Summary of calculated surface energy, band gap, mean nearest-neighbour distance and ionisation energy in films that contain tin

Here we summarize PBEsol calculations in VASP 6.6.1 of the surface energy, band gap, mean nearest-neighbour distance and ionisation energy for 6 films that contain tin.

| crystal | crystal structure | film | surface energy (J/m²) | band gap (eV) | mean nearest-neighbour distance (Å) | ionisation energy (eV) |
|---|---|---|---|---|---|---|
| HfSnO4(010) | P2_1/m | 5.2 Å | 1.708 | 1.839 | 2.018 | 6.03 |
| MgSnN2(11-20) | P3m1 | 3.4 Å | 1.258 | 1.267 | 1.959 | 5.59 |
| SnSiO4(010) | P2_1/c | 4.6 Å | 1.118 | 2.155 | 1.767 | 8.11 |
| GeSnO4(100) | P-42_1m | 4.6 Å | 0.881 | 2.515 | 1.810 | 8.43 |
| HfSnS4(110) | Imma | 10.3 Å | 0.423 | 1.137 | 2.444 | 6.23 |
| SnS(110) | rock salt | 12.2 Å | 0.282 | 0.536 | 2.650 | 4.36 |

The mean nearest-neighbour distance and the band gap tend to move in opposite directions, so a larger mean nearest-neighbour distance usually comes with a smaller band gap. Compare HfSnO4(010) and MgSnN2(11-20). The mean nearest-neighbour distance is larger for HfSnO4(010) (2.018 Å against 1.959 Å), but the band gap of HfSnO4(010) is larger (1.839 eV against 1.267 eV), contrary to the trend. The mean band gap is 2.170 eV for the 3 crystals that contain oxygen and 0.980 eV for all others.